**Point defects in crystals that contain sulfur: distance to the site's neighbours and substitution energy**

The table below lists the distance to the site's neighbours and substitution energy of 10 point defects in crystals that contain sulfur, calculated with MACE-MPA-0+D3(BJ) in MACE 0.3.16.

| crystal | crystal structure | defect | mean distance to neighbours (Å) | substitution energy (eV) |
|---|---|---|---|---|
| Mo4Se5S3 | P3m1 | N-doped, cell of 36 atoms | 2.0359 | 2.204 |
| Ga4SeS3 | Cm | Hg-doped, cell of 32 atoms | 2.6332 | 1.363 |
| GeSnS4 | P3m1 | Ga-doped, cell of 24 atoms | 2.4671 | 0.095 |
| Ga4TeSe2S | P3m1 | Bi-doped, cell of 32 atoms | 2.6951 | 1.030 |
| TiSnSeS3 | P3m1 | Sb-doped, cell of 24 atoms | 2.6217 | 0.815 |
| HfS2 | CdI2 type | Lu-doped, +3% biaxial strain in the (0001) plane, cell of 27 atoms | 2.6542 | -0.360 |
| MoS2 | P6_3/mmc | Sc-doped, cell of 24 atoms | 2.4817 | -0.238 |
| ZnCdSeS | Pmm2 | P-doped, cell of 32 atoms | 2.3783 | 1.559 |
| SnS2 | R-3m | Sc-doped, cell of 36 atoms | 2.5868 | -2.607 |
| AlAgS2 | P3m1 | Pb-doped, cell of 36 atoms | 2.7335 | 2.804 |

Among the entries, Pb-doped AlAgS2 has the largest distance to the site's neighbours, at 2.7335 Å, and N-doped Mo4Se5S3 has the smallest distance to the site's neighbours, at 2.0359 Å. Within this set, the substitution energy shows no evident dependence on the distance to the site's neighbours. The defects are neutral, and their energies are for atoms exchanged with the pure elements.